Calculated band gap, density of states near the Fermi level and volume per atom of crystals that contain sulfur

Calculations with PBEsol in Quantum ESPRESSO gave the band gap, density of states near the Fermi level and volume per atom shown here for 8 crystals that contain sulfur. Mean atomic masses are taken from the formulas, not from the calculations.

| crystal | structure | band gap (eV) | mean atomic mass (u) | DOS within 0.2 eV of the Fermi level (states/eV per atom) | volume per atom (Å³) |
|---|---|---|---|---|---|
| Cd3Te2S | P-3m1 | 0.0 | 104 | 0.30 | 24.54 |
| Ba2Cu2CS | P-6m2 | 0.0 | 74 | 0.32 | 19.89 |
| Mn2PdSe2S | P3m1 | 0.0 | 68 | 0.34 | 17.08 |
| LaFePS | P4/nmm | 0.0 | 64 | 0.55 | 17.69 |
| Zr2CS | P6_3/mmc | 0.0 | 57 | 0.20 | 15.02 |
| Fe2SeS | P-6m2 | 0.0 | 56 | 1.02 | 12.68 |
| CuS | rock salt | 0.0 | 48 | 0.50 | 13.83 |
| CuS | C2/c | 0.0 | 48 | 0.37 | 15.62 |

Fe2SeS has the smallest volume per atom in the table, at 12.68 Å³. The largest volume per atom, 24.54 Å³, is found for Cd3Te2S. The table shows a tendency for the mean atomic mass to be higher in crystals whose volume per atom is larger. An exception is CuS (C2/c): its volume per atom is larger than that of Fe2SeS (15.62 Å³ against 12.68 Å³), but its mean atomic mass is lower (48 u against 56 u). Calculations of this kind do not show whether all of these crystals can be made. Some exist only on paper.